Crystals that contain sulfur and their minimum direct gap and effective hole mass

Here you find calculated minimum direct gap and effective hole mass for 6 crystals that contain sulfur. The method is GFN1-xTB, and the program is tblite 0.8.0. We did not relax the structures with the same method. The relaxation was done before, with PBE+D3(BJ). The column with mean atomic mass is not a result of the calculations. It follows directly from the formula.

```
crystal,structure,minimum direct gap (eV),mean atomic mass (u),hole mass (mₑ)
W3MoSe2S6,Cm,1.868,83.15,1.29
W3MoS8,Imm2,1.785,75.33,1.01
WMoS4,C2/m,2.089,68.01,1.06
Mo4Se3S5,Pm,1.509,65.08,1.71
Mo2SeS3,C2/m,1.734,61.18,1.31
WMo3S8,P-6m2,1.022,60.68,1.00
```

WMo3S8 has the smallest minimum direct gap of all entries. WMoS4 has the largest minimum direct gap. As a rule, a higher mean atomic mass comes with a larger minimum direct gap. There may be exceptions. The trend is not strict. For W3MoSe2S6 the mean atomic mass is 83.15 u, for WMoS4 it is 68.01 u. So W3MoSe2S6 has the higher mean atomic mass. But the minimum direct gap of W3MoSe2S6 (1.868 eV) is smaller than that of WMoS4 (2.089 eV). Similar mean atomic mass does not mean similar minimum direct gap. Mo2SeS3 has 61.18 u and WMo3S8 has 60.68 u. But the minimum direct gap is 1.734 eV for Mo2SeS3 and 1.022 eV for WMo3S8.